Listed below are 14 films with (100) faces. For each, the mean nearest-neighbour distance and surface energy were calculated with SevenNet-l3i5, using SevenNet.

```
crystal          crystal structure    film  mean nearest-neighbour distance (Å)  surface energy (J/m²)
Ba2Sr2P2O(100)              I4/mmm  12.1 Å                                 2.82                    0.6
MgHg2Te3(100)                I-4m2   6.9 Å                                 2.81                    0.2
TiSi(100)                     Cmmm  10.8 Å                                 2.63                    1.4
In3AsP2(100)                 I-4m2   6.4 Å                                 2.59                    0.5
HfTiSi2(100)                Pmn2_1   3.7 Å                                 2.50                    2.0
Ni5Pt(100)                    C2/m  18.4 Å                                 2.50                    2.2
AlGa2SbAs2(100)             Pmn2_1   6.2 Å                                 2.49                    0.5
NiCu2(100)                    C2/m  15.2 Å                                 2.46                    2.0
NiGe(100)                     Pnma   8.0 Å                                 2.37                    1.3
BaSrCuO3(100)                 Pmmn   7.4 Å                                 2.12                    0.9
CaTiO3(100)                   Pnma   8.2 Å                                 1.97                    1.0
IrO2(100)                   rutile  11.2 Å                                 1.96                    1.7
TiVO4(100)                   I-4m2   7.5 Å                                 1.85                    0.5
SiGeO4(100)                 Pmn2_1   5.6 Å                                 1.73                    0.7
```

In this table, the mean nearest-neighbour distance does not follow the surface energy in any clear way.